Crystals of space group P4/mmm: calculated mean nearest-neighbour distance and density of states near the Fermi level

For this part of the work we calculated the mean nearest-neighbour distance and density of states near the Fermi level of 14 crystals of space group P4/mmm, using HSE12s as implemented in the unnamed code, and the results are collected in the table below. The column for mean atomic mass is derived from the formulas alone and required no calculation.

| crystal | mean atomic mass (u) | mean nearest-neighbour distance (Å) | DOS within 0.2 eV of the Fermi level (states/eV per atom) |
|---|---|---|---|
| CaYFe2O5 | 36 | 2.0832 | 0.030 |
| Sr2Ti2O5 | 39 | 2.1096 | 0.144 |
| SrYFe2O5 | 41 | 2.0969 | 0.051 |
| Al3NiCu2 | 44 | 2.5231 | 0.151 |
| BaYFe2O5 | 46 | 2.1193 | 0.057 |
| Al3NiRu2 | 57 | 2.5201 | 0.271 |
| Al3NiRh2 | 58 | 2.5244 | 0.254 |
| Al3NiAg2 | 59 | 2.6529 | 0.246 |
| Ti3In | 65 | 2.8320 | 0.698 |
| Ti2Pb2O5 | 66 | 2.1198 | 0.196 |
| Nb3In | 98 | 2.8596 | 0.469 |
| InMo3 | 101 | 2.7114 | 0.454 |
| Al4GaIr5 | 114 | 2.5817 | 0.180 |
| Ta3In | 164 | 2.8670 | 0.433 |

As the density of states near the Fermi level becomes higher, the mean nearest-neighbour distance generally becomes larger as well, though a few crystals may depart from this pattern. The comparison between Al3NiRu2 and Al4GaIr5 runs the other way. Although the density of states near the Fermi level of Al3NiRu2 is higher, at 0.271 states/eV per atom against 0.180 states/eV per atom, its mean nearest-neighbour distance is smaller, at 2.5201 Å against 2.5817 Å.